### Crystals that contain germanium: computed formation energy and mean nearest-neighbour distance

I calculated the formation energy and mean nearest-neighbour distance of 12 crystals that contain germanium with PET-MAD-S 1.6 in UPET 0.3.1. The results are in the table.

```
crystal	formation energy (eV/atom)	mean nearest-neighbour distance (Å)
Si14GePb (P-42m)	0.0882	2.386
Ge2SnPb (Pm)	0.1497	2.623
CdGePbSe4 (I-4)	-0.4728	2.499
Sc2GeTe4 (R-3m)	-0.3640	2.817
Ge5Sn (P2_1)	0.2089	2.516
WMoSi3Ge (P4mm)	-0.2704	2.578
ZrPtGe (half-Heusler)	-1.1006	2.673
SiGe5P8 (Pm)	0.1997	2.302
Si3Ge5 (R3m)	0.0068	2.403
Ge4Sb2IBr (Cm)	0.0595	2.838
MgGeAs2 (P3m1)	-0.2402	2.442
Zn2SiGeN4 (P2_1)	-0.5971	1.840
```

The formation energy is highest for Ge5Sn (0.2089 eV/atom) and lowest for ZrPtGe (−1.1006 eV/atom). Across these crystals, the formation energy says little about the mean nearest-neighbour distance.